The mean nearest-neighbour distance, elastic constant C44, Young's modulus and Debye temperature of crystals of space group P4/mmm

The table lists the mean nearest-neighbour distance, elastic constant C44, Young's modulus and Debye temperature of 7 crystals of space group P4/mmm, calculated with LDA in SIESTA.

| crystal | mean nearest-neighbour distance (Å) | C44 (GPa) | Young's modulus (GPa) | elastic Debye temperature (K) |
|---|---|---|---|---|
| NbIr | 2.77 | 163.36 | 330.7 | 381.90 |
| NaLiCl2 | 2.64 | 16.73 | 52.9 | 382.06 |
| NiRu | 2.54 | 204.88 | 364.1 | 513.48 |
| Zr2PC | 2.47 | 91.35 | 309.7 | 602.78 |
| AuPd | 2.76 | 91.75 | 119.1 | 217.88 |
| ZrTaC2 | 2.25 | 188.55 | 526.8 | 657.87 |
| GaPb2SbO6 | 2.10 | 93.64 | 252.6 | 467.13 |

Crystals with a larger mean nearest-neighbour distance tend to have a lower Debye temperature. Compared with GaPb2SbO6, Zr2PC has a larger mean nearest-neighbour distance, 2.47 Å against 2.10 Å, and nevertheless a higher Debye temperature, 602.78 K against 467.13 K. NbIr has the largest mean nearest-neighbour distance in the table at 2.77 Å, while GaPb2SbO6 has the smallest at 2.10 Å.